Calculated band gaps for crystals that contain hydrogen

The table below lists the band gaps of 13 crystals that contain hydrogen, calculated with HSE06@PBE in GPAW. Before these calculations, the structures had been relaxed with LDA. The mean atomic mass needs no calculation of this kind, since it follows from the formula of each crystal.

| crystal | mean atomic mass (u) | band gap (eV) |
|---|---|---|
| LiAlH2CO5 (Imma) | 12.79 | 7.5 |
| Na2H2SO (Pm) | 16.01 | 4.3 |
| KNaH2 (P4/mmm) | 16.03 | 3.5 |
| KHF2 (I4/mcm) | 19.53 | 9.8 |
| YH3O3 (P6_3/m) | 19.99 | 5.9 |
| AlAgH2CO5 (Imma) | 22.89 | 4.4 |
| Na2H2SeO (Pm) | 23.83 | 3.4 |
| SnH5CBr3N2 (Amm2) | 33.62 | 1.1 |
| CsCaH3 (cubic perovskite) | 35.20 | 4.2 |
| InHO2 (Pa-3) | 36.96 | 3.5 |
| InHO2 (Pnnm) | 36.96 | 3.8 |
| SnH5CIBr2N2 (Pm) | 37.54 | 1.5 |
| SnH5CI2BrN2 (Pm) | 41.46 | 0.9 |

On the whole, the mean atomic mass tends to be lower where the band gap is larger. AlAgH2CO5 and KNaH2 go against this. The band gap of AlAgH2CO5 is larger (4.4 eV against 3.5 eV), but its mean atomic mass is higher than that of KNaH2 (22.89 u against 16.03 u). A further case is InHO2 (Pnnm) compared with Na2H2SeO. Their band gap values are 3.8 eV and 3.4 eV, so the larger band gap belongs to InHO2 (Pnnm), while their mean atomic mass values are 36.96 u and 23.83 u, which means the mean atomic mass of InHO2 (Pnnm) is higher. Taking the 3 crystals that contain bromine on their own, their band gap averages 1.2 eV, against 5.0 eV for the rest.